# Crystals with the zinc-blende structure: density and lattice parameter a

Here we look at 8 crystals with the zinc-blende structure. Their density and lattice parameter a were calculated in MACE with MACE-MPA-0, and the table below shows the results. The mean atomic mass is included for comparison. It follows from the formula rather than from any calculation.

\begin{tabular}{lrrr}
\hline
crystal & mean atomic mass (u) & density (g/cm³) & a (Å) \\
\hline
TiC & 29.94 & 3.80 & 4.712 \\
BeS & 20.54 & 2.38 & 4.860 \\
HfC & 95.25 & 9.89 & 5.039 \\
ZrC & 51.62 & 5.25 & 5.074 \\
CrSi & 40.04 & 3.27 & 5.458 \\
AgBr & 93.89 & 4.92 & 6.329 \\
PbSe & 143.09 & 5.87 & 6.865 \\
PbTe & 167.40 & 5.65 & 7.328 \\
\hline
\end{tabular}

There is a general tendency in the table for the density to increase as the mean atomic mass increases. You can see an exception in PbTe and HfC: PbTe has the higher mean atomic mass of the two, 167.40 u compared with 95.25 u, and still its density (5.65 g/cm³) is lower than that of HfC (9.89 g/cm³). Why is PbTe less dense than HfC despite its heavier atoms? Its atoms each take up 49.2 Å³, whereas those of HfC need only 16.0 Å³, and since density equals mean atomic mass over volume per atom, that is what decides the comparison. The density is highest for HfC, at 9.89 g/cm³, and lowest for BeS, at 2.38 g/cm³.